# Computed Fermi velocity and density of states near the Fermi level across crystals that contain bismuth

Below are 10 crystals that contain bismuth with their Fermi velocity and density of states near the Fermi level, as calculated using FLEUR with LDA. All geometries come from an earlier relaxation with PBEsol. Mean atomic mass in the table comes from the chemical formula, not from the calculations.

```
crystal                mean Fermi velocity (×10⁵ m/s)  mean atomic mass (u)  DOS within 0.2 eV of the Fermi level (states/eV per atom)
MgNiBi (half-Heusler)                           6.794                    97                                                       0.48
Co2BiP (P-6m2)                                  4.518                    89                                                       0.47
MgZrBi2 (R-3m)                                  4.817                   133                                                       0.44
PdBi2 (I4/mmm)                                  8.850                   175                                                       0.42
Lu2BiP (R-3m)                                   5.456                   147                                                       0.34
ScBi (rock salt)                                6.351                   127                                                       0.20
MgCuBi (half-Heusler)                           7.958                    99                                                       0.20
Lu2BiAs (R-3m)                                  6.953                   158                                                       0.19
YBi (rock salt)                                 7.371                   149                                                       0.15
LuBi (rock salt)                                7.514                   192                                                       0.15
```

Crystals with a higher density of states near the Fermi level mostly have a lower mean atomic mass, though not in every case. One exception: PdBi2 has the higher density of states near the Fermi level (0.42 states/eV per atom against 0.20 states/eV per atom for ScBi), yet its mean atomic mass (175 u) is higher than that of ScBi (127 u).